For 11 lanthanum-doped crystals, the table gives the density of states near the Fermi level and change in volume per atom as PBEsol calculations in VASP yield them.

| crystal | crystal structure | defect | DOS within 0.4 eV of the Fermi level (states/eV per atom) | change in volume (%) |
|---|---|---|---|---|
| BaSrAlGa3 | P3m1 | La-doped, cell of 24 atoms | 0.6 | -1.262 |
| BaSrSi4 | P2/m | La-doped, cell of 24 atoms | 0.3 | -2.866 |
| YNi | Pnma | La-doped, cell of 32 atoms | 0.7 | 0.554 |
| YOs2 | P6_3/mmc | La-doped, cell of 36 atoms | 0.9 | 0.600 |
| SrPtSi | P2_13 | La-doped, cell of 24 atoms | 0.3 | -0.635 |
| YB2C2 | P4/mbm | La-doped, cell of 40 atoms | 0.2 | 1.853 |
| BaFe2As2 | I4/mmm | La-doped, cell of 25 atoms | 0.8 | -2.361 |
| Lu2Al8Co | P4/mmm | La-doped, cell of 33 atoms | 0.3 | 1.609 |
| SrAg2Si2 | I4/mmm | La-doped, cell of 25 atoms | 0.3 | -0.572 |
| Ba2CuHgO4 | P4/mmm | La-doped, cell of 32 atoms | 0.2 | -1.144 |
| CaMg2 | P6_3/mmc | La-doped, cell of 36 atoms | 0.7 | -0.027 |

The change in volume per atom and the density of states near the Fermi level show no clear relation in this table.